Calculated maximum atomic spin moments of crystals that contain yttrium

Calculations with PBEsol in VASP 6.6.1 were carried out for 12 crystals that contain yttrium, and the resulting maximum atomic spin moments are tabulated below. It should be kept in mind that the mean atomic mass depends only on the formula and is not a computed result.

```
crystal     structure  max. spin moment of an atom (μB)  mean atomic mass (u)
YCrO4          I4_1/a                               0.9                    34
YCrO3            Pnma                               2.7                    38
GdY3Sc4O12         Pm                               6.8                    40
LaYMn2O6        P-3m1                               3.6                    43
Y2Ru2O7         Fd-3m                               0.3                    45
BaYCoCuO5        P4mm                               0.2                    48
KYIrO4           I4mm                               0.2                    55
YCo3Ni2          Cmmm                               1.4                    64
Y2MnCo2Ni        Pmma                               2.2                    68
YNi3Rh2        P6/mmm                               0.2                    78
Y6CoBr10          P-1                               0.1                    82
GdY           WC type                               7.0                   123
```

Of the crystals listed, GdY has the largest maximum atomic spin moment (7.0 μB), while Y6CoBr10 has the smallest maximum atomic spin moment (0.1 μB). The mean atomic mass and the maximum atomic spin moment appear to vary independently of each other in this set.